I ran PET-OMAD-S calculations in UPET 0.3.1 on 16 crystals of space group P-62m to get their Young's modulus, elastic constant C44 and elastic constant C33. The table gives the results.

```json
[
  {"crystal": "TaV5N6", "Young's modulus (GPa)": 477.9, "C44 (GPa)": 180.68, "C33 (GPa)": 651},
  {"crystal": "ZrTa2N3", "Young's modulus (GPa)": 406.6, "C44 (GPa)": 182.77, "C33 (GPa)": 605},
  {"crystal": "PdWGe", "Young's modulus (GPa)": 211.4, "C44 (GPa)": 97.25, "C33 (GPa)": 307},
  {"crystal": "PdMoGe", "Young's modulus (GPa)": 203.4, "C44 (GPa)": 96.87, "C33 (GPa)": 278},
  {"crystal": "Re3P2S3", "Young's modulus (GPa)": 182.4, "C44 (GPa)": 63.47, "C33 (GPa)": 233},
  {"crystal": "Hf3Cu4As2", "Young's modulus (GPa)": 148.9, "C44 (GPa)": 83.21, "C33 (GPa)": 191},
  {"crystal": "BaF2", "Young's modulus (GPa)": 68.8, "C44 (GPa)": 24.53, "C33 (GPa)": 103},
  {"crystal": "Mg4PCl5", "Young's modulus (GPa)": 30.7, "C44 (GPa)": 17.67, "C33 (GPa)": 95},
  {"crystal": "CaAgGe", "Young's modulus (GPa)": 72.2, "C44 (GPa)": 36.70, "C33 (GPa)": 93},
  {"crystal": "YGaSn", "Young's modulus (GPa)": 53.7, "C44 (GPa)": 32.06, "C33 (GPa)": 89},
  {"crystal": "CaHgAs", "Young's modulus (GPa)": 27.5, "C44 (GPa)": 13.12, "C33 (GPa)": 88},
  {"crystal": "Mg4PI5", "Young's modulus (GPa)": 19.2, "C44 (GPa)": 14.31, "C33 (GPa)": 55},
  {"crystal": "BaCl2", "Young's modulus (GPa)": 39.3, "C44 (GPa)": 16.76, "C33 (GPa)": 53},
  {"crystal": "BaBr2", "Young's modulus (GPa)": 31.9, "C44 (GPa)": 14.38, "C33 (GPa)": 42},
  {"crystal": "BaI2", "Young's modulus (GPa)": 24.6, "C44 (GPa)": 12.34, "C33 (GPa)": 30},
  {"crystal": "CsKS2", "Young's modulus (GPa)": 23.7, "C44 (GPa)": 14.33, "C33 (GPa)": 26}
]
```

Of all entries, TaV5N6 comes out with the highest elastic constant C33 (651 GPa), while CsKS2 has the lowest (26 GPa). As a rule, a higher elastic constant C44 goes with a higher elastic constant C33 in this table.

BaBr2 does not fit this: its elastic constant C44 is higher than that of CaHgAs (14.38 GPa against 13.12 GPa), yet its elastic constant C33 is lower (42 GPa against 88 GPa). A further exception appears when I compare CaAgGe with BaF2. CaAgGe has the higher elastic constant C44 of the two, 36.70 GPa against 24.53 GPa, yet the elastic constant C33 of CaAgGe is lower, with 93 GPa against 103 GPa for BaF2.